**Elemental crystals: calculated Debye temperature, estimated Vickers hardness and elastic constant C11**

The table below lists the Debye temperature, estimated Vickers hardness and elastic constant C11 of 6 elemental crystals. All values were calculated with LDA in VASP.

```
crystal,elastic Debye temperature (K),estimated Vickers hardness (GPa),C11 (GPa)
C (P6_3/mmc),2262.11,82.47,1088.2
C (diamond),2247.76,81.45,1097.6
C (I4/mmm),2040.72,65.42,980.5
Si (diamond),630.19,9.50,159.8
Si (I4/mmm),543.94,6.87,143.3
Ge (I4/mmm),314.54,5.74,109.4
```

Looking down the table, one sees that the Debye temperature mostly follows the elastic constant C11: crystals with a higher elastic constant C11 usually have a higher Debye temperature. A comparison of C (diamond) with C (P6_3/mmc) runs against this tendency: C (diamond) has a higher elastic constant C11 (1097.6 GPa against 1088.2 GPa), and yet its Debye temperature, 2247.76 K, is lower than the 2262.11 K of C (P6_3/mmc).